The band gap, electron affinity and ionisation energy of 15 films that contain nitrogen are given below. Each value is a calculated result. The calculations used PW91 in SIESTA 5.4.2. All structures had been relaxed with PBE before this step.

```
crystal           crystal structure                   film  band gap (eV)  electron affinity (eV)  ionisation energy (eV)
AlBN2(11-20)                   P3m1                  5.7 Å           2.36                     2.7                     5.1
AlGaAsN(11-20)                 P3m1                  3.6 Å           2.32                     3.1                     5.4
AlGa5N6(10-10)                 P31m                 14.4 Å           2.00                     3.9                     5.9
ZnSiN2(11-20)                   R3m                  7.7 Å           1.26                     4.2                     5.4
YScInN3(010)                   Imm2                  7.1 Å           1.19                     2.6                     3.8
Ta3N5(001)                     Cmcm                 15.5 Å           1.15                     3.5                     4.7
Ga2InN3(100)                 Cmc2_1                 15.0 Å           1.12                     4.9                     6.0
Sc2GaN3(10-10)                P-3m1                 10.9 Å           1.04                     3.0                     4.1
Nb3N5(001)                     Cmcm                 15.5 Å           0.88                     3.7                     4.6
GaInN2(11-20)                   R3m                  6.8 Å           0.86                     4.4                     5.3
Sc3Al2BN6(11-20)                  –  9 Å, B at the surface           0.79                     2.7                     3.5
Al2PN(11-20)                   P3m1                 15.7 Å           0.53                     4.3                     4.8
ScN(001)                  rock salt                  4.5 Å           0.49                     2.6                     3.1
ScAlInN3(11-20)                P3m1                  7.9 Å           0.34                     3.6                     3.9
Sc3AlN4(11-20)                 R-3m                  7.8 Å           0.24                     2.9                     3.2
```

AlGaAsN(11-20) has an ionisation energy of 5.4 eV, and GaInN2(11-20) one of 5.3 eV. These are nearly equal. The electron affinity is 3.1 eV for AlGaAsN(11-20) but 4.4 eV for GaInN2(11-20). The electron affinity mostly grows with the ionisation energy. A few crystals may break this pattern.

Compare AlBN2(11-20) with ScAlInN3(11-20). The ionisation energy is higher for AlBN2(11-20), at 5.1 eV against 3.9 eV. The electron affinity of AlBN2(11-20), 2.7 eV, is nevertheless smaller than that of ScAlInN3(11-20), 3.6 eV. 6 crystals contain scandium. Their mean electron affinity is 2.9 eV. The mean for the others is 3.9 eV.